Maximum gap near the Fermi level and maximum atomic spin moment of point defects in crystals that contain oxygen

Listed here are the maximum gap near the Fermi level and maximum atomic spin moment of 10 point defects in crystals that contain oxygen. All values were obtained from RS-DDH calculations run in the unnamed code. Geometries were taken from a previous relaxation with HSE06.

```
crystal     crystal structure                      defect  max. gap near the Fermi level (eV)  max. spin moment of an atom (μB)
SnO2                     Pbcn  Ag-doped, cell of 24 atoms                                 2.1                              0.36
Sr2TiO4                I4/mmm   P-doped, cell of 35 atoms                                 2.4                              0.31
BaGeB2O6                  R-3   P-doped, cell of 40 atoms                                 4.0                              0.31
Y2Si2O7                P2_1/m   H-doped, cell of 44 atoms                                 4.2                              0.09
LiNbO3                    R3c  Cd-doped, cell of 40 atoms                                 2.5                              0.80
Y2O3                     Ia-3   H-doped, cell of 40 atoms                                 4.2                              0.05
YGaO3                  P6_3cm   P-doped, cell of 30 atoms                                 2.3                              0.30
SrTiO3                 I4/mcm   C-doped, cell of 40 atoms                                 2.5                              1.07
BaNi2As2O8                R-3   P-doped, cell of 52 atoms                                 5.4                              1.75
InAgSe2O8                C2/m   N-doped, cell of 48 atoms                                 3.4                              0.51
```

No consistent tendency linking maximum atomic spin moment to maximum gap near the Fermi level can be made out from these data. Of all entries, P-doped BaNi2As2O8 has the largest maximum gap near the Fermi level, at 5.4 eV, while Ag-doped SnO2 has the smallest maximum gap near the Fermi level, at 2.1 eV.